Each row of the table is one of 17 point defects in crystals that contain zinc. The columns hold maximum gap near the Fermi level and maximum atomic spin moment, and these were computed in VASP with r2SCAN.

| crystal | crystal structure | defect | max. gap near the Fermi level (eV) | max. spin moment of an atom (μB) |
|---|---|---|---|---|
| Mg2Zn3S5 | R3m | Zn vacancy (site 2 of 3), cell of 29 atoms | 2.533 | 0.33 |
| KZnF3 | cubic perovskite | Zn vacancy, cell of 34 atoms | 5.279 | 0.11 |
| Mg4ZnO5 | C2/m | Ag-doped, cell of 30 atoms | 2.228 | 0.42 |
| ZrZnF6 | Fm-3m | 16.7% O | 5.314 | 0.76 |
| ZnWO4 | P2/c | N-doped, cell of 24 atoms | 1.803 | 0.54 |
| ZnO | zinc blende | Pd-doped, cell of 32 atoms | 0.828 | 1.22 |
| Zn2TeSe | R3m | Sb-doped, cell of 28 atoms | 0.889 | 0.22 |
| Zn5Se2S3 | R3m | 6.67% Ga | 1.560 | 0.26 |
| ZnCr2O4 | I4_1/amd | N-doped, cell of 28 atoms | 1.511 | 2.83 |
| MgZn3Cl8 | P1 | S-doped, cell of 24 atoms | 2.978 | 0.55 |
| MgZnAl2Ga2O8 | Imm2 | Mg-on-Ga antisite, cell of 28 atoms | 4.407 | 0.14 |
| MgZn3Te4 | Pmm2 | Sb-doped, cell of 32 atoms | 0.556 | 0.26 |
| Cs2MgZnF6 | Fm-3m | Cu-doped, cell of 40 atoms | 3.527 | 0.78 |
| MgZnO2 | R-3m | Zn vacancy, cell of 31 atoms | 3.122 | 0.28 |
| ZnS | P6_3mc | Nb-doped, cell of 32 atoms | 1.489 | 1.82 |
| MgZn2CdO4 | R3m | Cd vacancy, cell of 31 atoms | 0.951 | 0.50 |
| ZnAl2O4 | spinel | Ni-doped, cell of 56 atoms | 1.788 | 0.94 |

The largest maximum gap near the Fermi level in this set belongs to ZrZnF6 with 16.7% O, and the smallest maximum gap near the Fermi level belongs to Sb-doped MgZn3Te4. Their values are 5.314 eV and 0.556 eV. The maximum gap near the Fermi level and the maximum atomic spin moment show no clear relation in this table.